### Effective electron mass, band gap and effective hole mass for a set of crystals that contain oxygen

The table below lists the effective electron mass, band gap and effective hole mass of 9 crystals that contain oxygen, all of which were calculated with LDA in CP2K. The structures used here were relaxed beforehand with HSE06.

```
crystal            electron mass (mₑ)  band gap (eV)  hole mass (mₑ)
Zn2GaNO2 (Cmc2_1)               0.149          1.075             0.4
Y3BiSe2O4 (Amm2)                0.922          1.531             0.6
YBiSeO2 (Cmcm)                  0.534          1.278             0.6
SnPb3O6 (R-3)                   1.703          0.784             1.2
Cd5S4O (I-4m2)                  0.062          0.428             0.2
La2ScGaO6 (C2/m)                0.779          3.941             1.2
YBi3Se2O4 (Amm2)                0.297          1.135             0.5
La2ScInO6 (R-3)                 0.857          4.378             1.2
La2GaAg3O6 (C2/m)               0.559          1.889             1.5
```

The table suggests that a larger effective electron mass goes, more often than not, with a larger effective hole mass. The comparison between Y3BiSe2O4 and La2GaAg3O6 runs the other way. Although the effective electron mass of Y3BiSe2O4 is larger, at 0.922 mₑ against 0.559 mₑ, its effective hole mass is smaller, at 0.6 mₑ against 1.5 mₑ. For the rest of the table the mean effective hole mass is 0.6 mₑ, whereas for the 3 crystals that contain lanthanum it is 1.3 mₑ. Of all the entries, La2GaAg3O6 shows the largest effective hole mass, namely 1.5 mₑ, and Cd5S4O the smallest, namely 0.2 mₑ.